The table below lists the defect formation energy and maximum shift of a host atom of 10 point defects in crystals that contain nitrogen, as I calculated them with PET-OMat-S in UPET.

| crystal | crystal structure | defect | defect formation energy (eV) | max. shift of a host atom (Å) |
|---|---|---|---|---|
| Si5GeN8 | I-4 | N interstitial, cell of 29 atoms | 4.224 | 0.62 |
| InAlN2 | P3m1 | N vacancy (next to 3 Al and 1 In), cell of 35 atoms | 3.028 | 0.36 |
| AlIn3N4 | Pm | N vacancy (site 3 of 4), cell of 31 atoms | 1.622 | 0.31 |
| ZrNbW2N4 | Pmm2 | N vacancy (next to 2 Nb, 3 W and 1 Zr), cell of 31 atoms | 1.160 | 0.05 |
| Hf4N3 | R3m | Hf vacancy (site 1 of 4), cell of 27 atoms | 3.054 | 0.11 |
| Al3PN2 | Imm2 | Li interstitial, cell of 31 atoms | 0.766 | 0.29 |
| Ge2SiN4 | spinel | Si-on-Ge antisite, cell of 28 atoms | -2.387 | 0.08 |
| ZrN | NiAs type | C interstitial, cell of 37 atoms | 4.280 | 0.75 |
| HfTi2N3 | P-3m1 | Hf-on-Ti antisite, cell of 24 atoms | 0.000 | 0.06 |
| ScAlN2 | P-6m2 | Al vacancy, cell of 47 atoms | 5.891 | 0.44 |

The defect formation energy of the Al vacancy in ScAlN2, 5.891 eV, is the highest in the table, and that of the Si-on-Ge antisite in Ge2SiN4, -2.387 eV, is the lowest. Crystals with a larger maximum shift of a host atom mostly have a higher defect formation energy as well. I note the N vacancy in AlIn3N4 and the Hf vacancy in Hf4N3 as one departure from the rule. The maximum shift of a host atom of the N vacancy in AlIn3N4 (0.31 Å) is larger than that of the Hf vacancy in Hf4N3 (0.11 Å), and still its defect formation energy, 1.622 eV, is lower than 3.054 eV. I consider only neutral defects, with energies given for atoms exchanged with the pure elements.